Shown below are 7 crystals that contain potassium with their transverse speed of sound, elastic constant C33 and birefringence. All values were calculated with PBEsol using Quantum ESPRESSO.

\begin{tabular}{lrrr}
\hline
crystal & transverse speed of sound (km/s) & C33 (GPa) & birefringence, extraordinary less ordinary index \\
\hline
KClO3 (R3m) & 2.1 & 14.79 & -0.12 \\
CsKHCl (P4mm) & 1.5 & 21.03 & -0.04 \\
KHF2 (I4/mcm) & 2.5 & 48.63 & -0.02 \\
RbKH2 (P4/mmm) & 2.1 & 54.43 & 0.00 \\
CsKF2 (P4/mmm) & 1.8 & 56.89 & 0.00 \\
K2AlF5 (P4/mmm) & 2.5 & 114.97 & 0.03 \\
KLaTi2O6 (P4/mmm) & 4.5 & 352.15 & 0.00 \\
\hline
\end{tabular}

Crystals with a higher elastic constant C33 tend to have a higher birefringence as well. KLaTi2O6 and K2AlF5 go against this tendency. The elastic constant C33 of KLaTi2O6 is higher (352.15 GPa against 114.97 GPa), while its birefringence is lower: 0.00 against 0.03. Among these crystals, the birefringence is highest for K2AlF5 and lowest for KClO3, at 0.03 and -0.12 respectively.